Calculated c-axis phonon-limited resistivity at 300 K, lattice parameter a, electron mean free path at 300 K and formation energy of crystals of space group P-62m that contain ruthenium

For 6 crystals of space group P-62m that contain ruthenium, the c-axis phonon-limited resistivity at 300 K, lattice parameter a, electron mean free path at 300 K and formation energy were calculated with r2SCAN using the unnamed code, and the results are given below.

```
crystal	c-axis phonon-limited resistivity at 300 K (μΩ cm)	a (Å)	electron mean free path at 300 K (nm)	formation energy (eV/atom)
AlRu5	67.80	4.67	2	-0.0545
PtRu2	22.49	4.73	3	0.0660
NiRu2	21.17	4.58	3	0.1342
CoRu2	20.24	4.56	3	0.2013
ScRuGe	27.04	6.95	4	-0.8611
Sc3Al3Ga2Ru	21.97	6.63	8	-0.7388
```

Of all entries, ScRuGe has the largest lattice parameter a (6.95 Å) and CoRu2 the smallest (4.56 Å). A larger lattice parameter a is, as a rule, accompanied by a lower formation energy. Compare PtRu2 and AlRu5: the lattice parameter a is 4.73 Å for PtRu2 and 4.67 Å for AlRu5, while the formation energy is 0.0660 eV/atom and −0.0545 eV/atom. So the crystal with the larger lattice parameter a here has the higher formation energy.